Below are the maximum gap near the Fermi level, change in volume per atom, distance to the site's neighbours and substitution energy of 6 point defects in crystals that contain oxygen. Each value was computed with r2SCAN in VASP 6.6.1.

| crystal | crystal structure | defect | max. gap near the Fermi level (eV) | change in volume (%) | mean distance to neighbours (Å) | substitution energy (eV) |
|---|---|---|---|---|---|---|
| SrTiO3 | cubic perovskite | Ni-doped, cell of 35 atoms | 1.287 | -1.777 | 1.8970 | 8.2 |
| ZrTi3O8 | Pm | Ta-doped, cell of 24 atoms | 3.505 | 3.244 | 1.9330 | 1.4 |
| Li3AlGa2O6 | C2/m | Zn-doped, cell of 48 atoms | 4.582 | 2.776 | 2.1560 | 5.0 |
| NaScO2 | I4_1/amd | Mg-doped, cell of 32 atoms | 4.173 | -0.443 | 2.1964 | 5.1 |
| InAgO2 | R-3m | Hg-doped, cell of 28 atoms | 0.533 | 1.304 | 2.3545 | 4.8 |
| ZnCdO2 | R3m | Cl-doped, cell of 28 atoms | 0.370 | 3.680 | 2.5298 | 1.4 |

As a rule, a higher substitution energy goes with a smaller change in volume per atom, though not in every case. Compare Zn-doped Li3AlGa2O6 (substitution energy 5.0 eV, change in volume per atom 2.776 %) with Hg-doped InAgO2 (substitution energy 4.8 eV, change in volume per atom 1.304 %). The substitution energy is higher for Zn-doped Li3AlGa2O6, but the change in volume per atom is larger, contrary to the tendency. Zn-doped Li3AlGa2O6 and Mg-doped NaScO2 have nearly the same substitution energy (5.0 eV and 5.1 eV) but clearly different changes in volume per atom (2.776 % and -0.443 %). Energies of the defects refer to the neutral state and to exchange of atoms with the pure elements.